For each of 16 crystals of space group R3m, the elastic constant C11, shear modulus, elastic constant C13 and elastic constant C12 were calculated with GFN1-xTB using tblite and are given in the table below.

| crystal | C11 (GPa) | shear modulus (GPa) | C13 (GPa) | C12 (GPa) |
|---|---|---|---|---|
| Al5As2P3 | 121.6 | 33.64 | 38 | 46.0 |
| Al8As5P3 | 118.1 | 31.45 | 39 | 47.4 |
| Al3Ga2As3P2 | 116.0 | 32.57 | 36 | 43.6 |
| HfTi3C3N | 408.8 | 126.41 | 142 | 148.1 |
| WSeS | 199.9 | 45.15 | 15 | 29.6 |
| AlB4As4N | 315.5 | 102.98 | 51 | 69.3 |
| Al5As3P2 | 119.3 | 32.01 | 39 | 47.5 |
| AlGa4As4P | 106.5 | 30.96 | 32 | 39.1 |
| Ga6BiPO14 | 156.8 | 32.36 | 52 | 78.6 |
| Ga4BAs5 | 109.4 | 31.83 | 38 | 51.1 |
| AlIn6As2P5 | 93.1 | 21.27 | 43 | 51.0 |
| Al3Ga2As2P3 | 119.3 | 34.36 | 35 | 43.3 |
| Si6GeSn3 | 107.0 | 28.46 | 44 | 48.9 |
| Al4GaAs5 | 108.8 | 28.25 | 39 | 45.7 |
| Si4GeSnN8 | 424.5 | 162.40 | 106 | 94.3 |
| B4AsP3 | 354.7 | 133.66 | 56 | 72.6 |

The shear modulus ranges from 21.27 GPa for AlIn6As2P5 to 162.40 GPa for Si4GeSnN8. Crystals with a higher shear modulus mostly have a higher elastic constant C11 as well. One exception is Al3Ga2As2P3 against Ga6BiPO14: Al3Ga2As2P3 has the higher shear modulus (34.36 GPa against 32.36 GPa), yet its elastic constant C11 is lower (119.3 GPa against 156.8 GPa). Averaged over the 3 crystals that contain nitrogen, the shear modulus is 130.60 GPa. Over the remaining crystals it is 39.69 GPa.